Below are mean nearest-neighbour distance and density for 10 crystals that contain vanadium. All numbers come from PBEsol calculations run in VASP 6.6.1.

```
crystal    structure  mean nearest-neighbour distance (Å)  density (g/cm³)
VIr             Cmmm                               2.4915            15.09
ScTaV2Re2       Imm2                               2.6901            12.32
VAu4O4         I-42m                               1.9572            11.20
VWC2            P3m1                               1.9537             9.08
VW2MoSi8         P-1                               2.5613             7.78
V13Cu3        P4/mmm                               2.5356             6.99
ScV2AgO6      P4/mmm                               2.0070             5.62
VN          wurtzite                               1.8507             5.19
TiVF6          Fm-3m                               1.9144             3.05
LiVH4         I4_1md                               1.7364             2.18
```

Between LiVH4 (1.7364 Å) and ScTaV2Re2 (2.6901 Å) lies the whole spread of mean nearest-neighbour distance in this table. In general, density and mean nearest-neighbour distance go up together here, with a few departures. Compare VAu4O4 with V13Cu3. The density of VAu4O4 is 11.20 g/cm³, that of V13Cu3 6.99 g/cm³, and yet the mean nearest-neighbour distance of VAu4O4 (1.9572 Å) is smaller than that of V13Cu3 (2.5356 Å).